### Films that contain silicon: density of states near the Fermi level and work function

Below are the density of states near the Fermi level and work function for 6 films that contain silicon. I computed every value with vdW-DF-cx in VASP. Geometries: relaxed earlier with PBE, then kept fixed for these calculations.

| crystal | crystal structure | film | DOS within 0.2 eV of the Fermi level (states/eV per atom) | work function (eV) |
|---|---|---|---|---|
| TiSi(010) | Cmmm | 8.4 Å | 0.872 | 3.7 |
| TaW2MoSi8(100) | – | 9 Å, Ta at the surface | 0.531 | 4.3 |
| Fe3Si2Pb(10-10) | – | 7 Å, Pb at the surface | 1.038 | 4.4 |
| WMoSi4(100) | – | 9 Å, Mo at the surface | 0.479 | 4.5 |
| Ni2SiGe(100) | Pmn2_1 | 10.2 Å | 0.393 | 4.8 |
| CoNi3Si4(001) | P2_1/m | 7.7 Å | 0.455 | 5.2 |

The work function of CoNi3Si4(001), 5.2 eV, is the largest work function here, while that of TiSi(010), 3.7 eV, is the smallest work function. As a rough rule, a higher density of states near the Fermi level comes with a smaller work function in these crystals. Compare Fe3Si2Pb(10-10) and TiSi(010). The density of states near the Fermi level of Fe3Si2Pb(10-10) is higher (1.038 states/eV per atom against 0.872 states/eV per atom), and still its work function is larger (4.4 eV against 3.7 eV).